### Calculated minimum direct gap, density, effective hole mass and volume per atom of crystals of two elements

We calculate the minimum direct gap, density, effective hole mass and volume per atom of 9 crystals of two elements with vdW-DF-cx, using SIESTA 5.4.2, and collect the results in the table below.

```
crystal  structure  minimum direct gap (eV)  density (g/cm³)  hole mass (mₑ)  volume per atom (Å³)
BaO         P4/nmm                      3.4            6.428           1.596                19.804
Ta2O5         C2/c                      3.3            8.826           4.325                11.877
SrS      rock salt                      2.9            3.660           0.500                27.151
TiO2          Pbcn                      2.7            4.329           1.086                10.212
Se2C          Pnma                      2.4            3.046           1.320                30.879
BaO2        I4/mmm                      2.3            5.683           2.974                16.492
Ga3Os     P4_2/mnm                      0.9            9.156           0.365                18.108
Ga3Ru     P4_2/mnm                      0.7            7.236           0.281                17.798
Na3P      P6_3/mmc                      0.5            1.734           0.254                23.922
```

- In general, a larger effective hole mass goes with a larger minimum direct gap in this table.
- The tendency breaks for BaO2 and SrS. With 2.974 mₑ against 0.500 mₑ, the effective hole mass of BaO2 is larger, yet its minimum direct gap (2.3 eV) is smaller than that of SrS (2.9 eV).
- Split the table into the 4 crystals that contain oxygen and the rest. The mean effective hole mass is 2.495 mₑ in the first group and 0.544 mₑ in the second.